## Project table of crystals of space group P-43m that contain tellurium with formation energy and lattice parameter a

We ran r2SCAN calculations in the unnamed code on 11 crystals of space group P-43m that contain tellurium and collected their formation energy and lattice parameter a in the table below. No calculation is needed for the mean atomic mass: it follows from the chemical formula.

```
crystal,formation energy (eV/atom),mean atomic mass (u),a (Å)
Y4As2Te3,-1.0670,98.7,7.0017
Y4P2Te3,-1.0191,88.9,6.9400
Y4Sb2Te3,-0.9769,109.1,7.1799
Li3VTe4,-0.7420,72.8,6.5813
Na3VTe4,-0.6849,78.8,7.5388
MnCd3Te4,-0.5718,112.8,6.5000
Cd3HgTe4,-0.4719,131.0,6.5612
ZnPb3Te4,-0.2908,149.7,6.9809
VAg3Te4,-0.2048,110.6,6.4080
Hg4TeS3,-0.1959,128.3,6.0927
BeCu3Te4,-0.1438,88.8,5.7926
```

Where the formation energy is higher, the lattice parameter a is usually smaller. For Na3VTe4 and Y4P2Te3 the rule breaks down. The formation energy is −0.6849 eV/atom for Na3VTe4 and −1.0191 eV/atom for Y4P2Te3, while the lattice parameter a is 7.5388 Å for Na3VTe4 and 6.9400 Å for Y4P2Te3, so the lattice parameter a of Na3VTe4 is larger. We see the same kind of break with ZnPb3Te4 and Li3VTe4 too. For formation energy, ZnPb3Te4 has −0.2908 eV/atom and Li3VTe4 has −0.7420 eV/atom, so the formation energy of ZnPb3Te4 is higher. For lattice parameter a, however, ZnPb3Te4 has 6.9809 Å and Li3VTe4 has 6.5813 Å, which means the lattice parameter a of ZnPb3Te4 is larger. No crystal in the table has a lattice parameter a above that of Na3VTe4 (7.5388 Å) or below that of BeCu3Te4 (5.7926 Å). For Y4P2Te3 6.9400 Å, Y4As2Te3 7.0017 Å, Y4Sb2Te3 7.1799 Å, where one element steps down its group, the lattice parameter a climbs steadily from one member to the next. The 3 crystals that contain yttrium have a mean lattice parameter a of 7.0405 Å. The others average 6.5569 Å.